Crystals of three elements: calculated density of states near the Fermi level and formation energy

For 8 crystals of three elements, the density of states near the Fermi level and formation energy were calculated with PBE using SIESTA, and the results are collected in the table below. The mean atomic mass is derived from the formula alone and is included for reference.

| crystal | DOS within 0.2 eV of the Fermi level (states/eV per atom) | mean atomic mass (u) | formation energy (eV/atom) |
|---|---|---|---|
| SrLaBi (I4/mmm) | 0.90 | 145.2 | -0.8095 |
| RbVO2 (P4/mmm) | 0.90 | 42.1 | -0.6790 |
| TaNb4P5 (R-3m) | 0.70 | 70.7 | -0.6175 |
| TiPtSi2 (Pmc2_1) | 0.44 | 74.8 | -0.5062 |
| SrAg2As2 (I4/mmm) | 0.37 | 90.6 | -0.5040 |
| FeCoB (Ima2) | 0.64 | 41.9 | -0.3212 |
| CrCo2Si (Heusler) | 0.55 | 49.5 | -0.3149 |
| InCuSn (P3m1) | 0.34 | 99.0 | 0.1467 |

On the whole, the density of states near the Fermi level tends to fall as the formation energy rises. Compare FeCoB with TiPtSi2: the former has the higher formation energy, at -0.3212 eV/atom against -0.5062 eV/atom, but its density of states near the Fermi level of 0.64 states/eV per atom is higher than the 0.44 states/eV per atom of TiPtSi2.